## Table of degree of spin polarisation near the Fermi level, density of states near the Fermi level and maximum atomic spin moment for crystals that contain iron

This entry gives the calculated degree of spin polarisation near the Fermi level, density of states near the Fermi level and maximum atomic spin moment for 12 crystals that contain iron, obtained with PBE in VASP 6.6.1. The calculations use crystal structures relaxed beforehand with another method, LDA.

```
crystal	degree of spin polarisation (%)	DOS within 0.2 eV of the Fermi level (states/eV per atom)	max. spin moment of an atom (μB)
Mn2FeNi3 (Cmmm)	8.34	1.22	2.276
Mn2FePt3 (Cmmm)	16.24	1.10	3.090
MnFe3 (P4/mmm)	42.16	0.99	2.196
Mn2FePd3 (Cmmm)	8.73	0.97	3.441
FeCo2Ni (P4/mmm)	47.98	0.92	2.520
Fe2SeO (I-4m2)	68.48	0.86	2.726
Ba2FeI6 (Fm-3m)	85.73	0.77	3.271
YFe2CoH6 (Amm2)	46.33	0.61	2.092
Fe3NiPdPt (P3m1)	49.55	0.57	2.803
FeNiPt2Si2 (R-3m)	33.95	0.52	2.880
FeNiB2 (Amm2)	6.74	0.45	0.788
Ba2TaFeO6 (P4/mmm)	45.07	0.26	3.204
```

The degree of spin polarisation near the Fermi level and the density of states near the Fermi level show no clear relation in this table. The density of states near the Fermi level neither rises nor falls all the way along Mn2FeNi3 1.22 states/eV per atom, Mn2FePd3 0.97 states/eV per atom, Mn2FePt3 1.10 states/eV per atom, where a single element descends its group. The 4 crystals that contain manganese have a mean density of states near the Fermi level of 1.07 states/eV per atom, the others a mean of 0.62 states/eV per atom. Of all entries, Mn2FeNi3 has the highest density of states near the Fermi level (1.22 states/eV per atom) and Ba2TaFeO6 the lowest density of states near the Fermi level (0.26 states/eV per atom).